# Point defects in crystals that contain barium: outward shift of the neighbours and maximum shift of a host atom

Each row of the table is one of 7 point defects in crystals that contain barium, and the columns give the outward shift of the neighbours and maximum shift of a host atom. All values come from calculations with MACE-MPA-0, run in MACE.

| crystal | crystal structure | defect | mean outward shift of neighbours (Å) | max. shift of a host atom (Å) |
|---|---|---|---|---|
| BaSrPt2As2 | P-3m1 | Ba-on-Sr antisite, cell of 24 atoms | 0.034 | 0.0 |
| BaCa2Sb2 | P-3m1 | Ca vacancy, cell of 29 atoms | 0.162 | 0.3 |
| BaTiO3 | Amm2 | Ti vacancy, +2.4% biaxial strain in the (001) plane, cell of 29 atoms | 0.210 | 0.3 |
| Ba2LaCu3O7 | Pmmm | O vacancy (site 4 of 4), cell of 25 atoms | 0.098 | 0.2 |
| Ba2Cu3O5 | Cmmm | Cu vacancy (site 2 of 2), cell of 49 atoms | 0.222 | 0.3 |
| Ba2ZnHgO4 | P4/mmm | Hg vacancy, +2% biaxial strain in the (001) plane, cell of 31 atoms | 0.437 | 0.4 |
| BaSnO3 | cubic perovskite | Ba vacancy, cell of 39 atoms | 0.129 | 0.1 |

There is a tendency, with some exceptions, for the outward shift of the neighbours to be larger in crystals where the maximum shift of a host atom is larger. Compare the O vacancy in Ba2LaCu3O7 with the Ba vacancy in BaSnO3. Although the O vacancy in Ba2LaCu3O7 has the larger maximum shift of a host atom (0.2 Å, against 0.1 Å for the Ba vacancy in BaSnO3), its outward shift of the neighbours of 0.098 Å is smaller than the 0.129 Å of the Ba vacancy in BaSnO3. The largest outward shift of the neighbours in the table belongs to the Hg vacancy in Ba2ZnHgO4, at 0.437 Å. The smallest belongs to the Ba-on-Sr antisite in BaSrPt2As2, at 0.034 Å.